For 10 crystals that contain vanadium, the degree of spin polarisation near the Fermi level and mean nearest-neighbour distance were calculated at the PBE level using VASP. The results are collected in the following table.

```
crystal	degree of spin polarisation (%)	mean nearest-neighbour distance (Å)
VCuGe2O6 (R3)	100.0	1.92
VO2 (rutile)	96.5	1.93
La2VCrO6 (P4/mmm)	53.8	2.11
Sr2VSbO6 (P4/mmm)	84.9	2.16
ScVIr6B (F-43m)	31.1	2.24
V6GaPb (Pm-3)	26.6	2.40
V3Al (Pm-3n)	1.9	2.48
VInSi2S2 (P4mm)	44.2	2.55
VFeRu2 (Heusler)	9.5	2.59
VNi2Pb (Heusler)	44.7	2.67
```

- As a rule, though not without exception, a crystal with a larger mean nearest-neighbour distance has a lower degree of spin polarisation near the Fermi level.
- Compare VNi2Pb and V6GaPb: the mean nearest-neighbour distance is 2.67 Å for VNi2Pb and 2.40 Å for V6GaPb, so VNi2Pb has the larger mean nearest-neighbour distance. Its degree of spin polarisation near the Fermi level, however, is higher: 44.7 % against 26.6 %.
- The highest degree of spin polarisation near the Fermi level in the table belongs to VCuGe2O6, with 100.0 %. The lowest belongs to V3Al, with 1.9 %.
- Split the table into the 4 crystals that contain oxygen and the rest. The mean degree of spin polarisation near the Fermi level is 83.8 % for the first group and 26.3 % for the second.